### A survey of crystals of space group Amm2 that contain germanium by calculated lattice parameter c, formation energy and volume per atom

For 10 crystals of space group Amm2 that contain germanium, the lattice parameter c, formation energy and volume per atom listed here were calculated with HSE06, using the unnamed code.

| crystal | c (Å) | formation energy (eV/atom) | volume per atom (Å³) |
|---|---|---|---|
| Ta2Co4Si3Ge | 9.6914 | -0.2399 | 12.590 |
| V2Co4Si3Ge | 9.5366 | -0.1779 | 12.888 |
| Hf2Co4Si3Ge | 9.5742 | -0.5288 | 13.239 |
| W2Si3Ge | 7.8885 | -0.2443 | 13.751 |
| Hf2Co4SiGe3 | 9.7741 | -0.3493 | 13.799 |
| WMoSiGe3 | 8.0670 | -0.1463 | 14.486 |
| W2SiGe3 | 8.0702 | -0.0325 | 14.542 |
| Ti2Pd3WGe3 | 6.5420 | -0.5129 | 15.264 |
| Ti2Pd3MoGe3 | 6.5172 | -0.5873 | 15.283 |
| Ti2TaPd3Ge3 | 6.5721 | -0.6997 | 15.499 |

A larger lattice parameter c is, for the most part, accompanied by a smaller volume per atom. For Hf2Co4SiGe3, the lattice parameter c of 9.7741 Å exceeds the 9.5366 Å of V2Co4Si3Ge, yet its volume per atom is larger, 13.799 Å³ against 12.888 Å³, contrary to the trend. Another counterexample involves W2SiGe3 and W2Si3Ge. The lattice parameter c of W2SiGe3 is larger, at 8.0702 Å against 7.8885 Å for W2Si3Ge, whereas its volume per atom, 14.542 Å³, is larger than that of W2Si3Ge, 13.751 Å³. Between Ti2Pd3MoGe3 and Hf2Co4SiGe3 lies the full spread in lattice parameter c, from 6.5172 Å to 9.7741 Å.